**Table of estimated Vickers hardness and minimum optical phonon frequency for crystals that contain phosphorus**

For 16 crystals that contain phosphorus, the table gives the estimated Vickers hardness and minimum optical phonon frequency calculated with GFN1-xTB in tblite.

| crystal | structure | estimated Vickers hardness (GPa) | min. optical phonon at Γ (cm⁻¹) |
|---|---|---|---|
| AlB5P6 | Cm | 14.2 | 154.2 |
| Al8AsP7 | R3 | 5.4 | 84.1 |
| Al4Ga2AsP5 | Cm | 5.5 | 65.7 |
| AlGa2As2P | Imm2 | 4.9 | 64.0 |
| AlGa7As6P2 | R3 | 5.3 | 58.1 |
| Al4As3P | Pc | 4.6 | 49.0 |
| Al6As5P | Cm | 4.4 | 45.8 |
| AlGa3InP5 | R3m | 5.4 | 41.5 |
| In5As4P | I-4 | 2.4 | 40.0 |
| Al5As4P | R3m | 4.5 | 39.2 |
| Al3In3AsP5 | Pmm2 | 4.0 | 36.0 |
| Al4Ga2As5P | P3m1 | 4.6 | 33.0 |
| Al4SbP3 | Amm2 | 4.9 | 28.0 |
| In3As2P | P6_3mc | 2.5 | 18.5 |
| Al5B2As5P2 | R3m | 3.6 | 14.4 |
| Al4In3As3P4 | R3m | 3.3 | 10.8 |

The highest estimated Vickers hardness in the table belongs to AlB5P6 (14.2 GPa), the lowest to In5As4P (2.4 GPa). Crystals with a higher minimum optical phonon frequency mostly have a higher estimated Vickers hardness as well. Al6As5P and Al4SbP3 go against this tendency. The minimum optical phonon frequency of Al6As5P is higher (45.8 cm⁻¹ against 28.0 cm⁻¹), but its estimated Vickers hardness is lower (4.4 GPa against 4.9 GPa). Averaged over the 13 crystals that contain arsenic, the estimated Vickers hardness is 4.2 GPa. For the rest it is 8.2 GPa. As with all such calculations, the results say nothing about whether every crystal here can be made, and some are only on paper.